The table lists the substitution energy and change in volume per atom of 12 point defects in crystals that contain platinum, as calculated with PET-OMat-S in UPET 0.3.1.

```
crystal     crystal structure                      defect  substitution energy (eV)  change in volume (%)
Pd2Pt3                   C2/m  Ni-doped, cell of 30 atoms                     -0.01                -0.800
CdPt3              Cu3Au type  Pb-doped, cell of 32 atoms                      0.44                 0.815
Pt2SiGe                Pmc2_1  As-doped, cell of 32 atoms                      0.55                 0.377
AlPt                    P2_13  Ge-doped, cell of 32 atoms                      1.57                 0.531
PtBi                NiAs type  Pb-doped, cell of 32 atoms                      0.11                -0.077
GaHg2PtPb2               R-3m  Ir-doped, cell of 24 atoms                      1.10                -0.564
PdPtGe                   Amm2  Pb-doped, cell of 27 atoms                      1.88                 3.114
Fe6PdPt                P4/mmm  Ag-doped, cell of 32 atoms                      1.67                 0.309
AlPtMo6                  Pm-3  In-doped, cell of 32 atoms                      1.86                 1.081
Cs2PtI6                 Fm-3m  Ga-doped, cell of 36 atoms                     -0.30                -0.043
ZrTiPt2Si2             Pmn2_1  Sn-doped, cell of 24 atoms                      1.69                 2.914
Al3NiPt                  P3m1  Ir-doped, cell of 30 atoms                      0.38                -0.149
```

A tendency can be seen for the change in volume per atom to be larger in crystals whose substitution energy is higher. An exception is found for Ir-doped GaHg2PtPb2 and Ga-doped Cs2PtI6: the substitution energy of Ir-doped GaHg2PtPb2 is higher (1.10 eV against -0.30 eV), yet its change in volume per atom is smaller (-0.564 % against -0.043 %). A nearly equal substitution energy (1.88 eV and 1.86 eV) does not imply a similar change in volume per atom, as is seen for Pb-doped PdPtGe and In-doped AlPtMo6, with 3.114 % and 1.081 %. For Pb-doped PdPtGe, a change in volume per atom of 3.114 % is calculated, which is the largest in the table. The smallest change in volume per atom is that of Ni-doped Pd2Pt3, -0.800 %. The energies listed are for neutral defects. Atoms removed or added are exchanged with the pure elements.